The table below lists the band gaps of 11 crystals of space group Cm, as calculated with revPBE in Quantum ESPRESSO 7.5. The geometries entering these calculations come from an earlier relaxation with PBE. The mean atomic mass follows from the formula and is therefore not a calculated result.

```
crystal	band gap (eV)	mean atomic mass (u)
Hf3W4Si5	0.000	117.6
GaIn5SbAs4P	0.000	91.4
NbVWO6	0.000	47.1
TiNbSiGe	0.000	60.4
Ga6As5P	0.465	68.7
Cd3TeSeS	0.524	96.0
Pt2Sn2SeS7	0.801	77.6
MgCdSn2O6	1.354	47.0
Ga2SiGeO7	2.641	32.0
LuAlGa2O6	2.760	43.7
Al2GaN3	3.258	27.6
```

The 5 crystals that contain gallium have a mean band gap of 1.825 eV, while the others have one of 0.447 eV. As the band gap increases, the mean atomic mass mostly decreases. Cd3TeSeS and NbVWO6 form an exception: with band gap values of 0.524 eV and 0.000 eV, the mean atomic mass of Cd3TeSeS (96.0 u) is higher than that of NbVWO6 (47.1 u).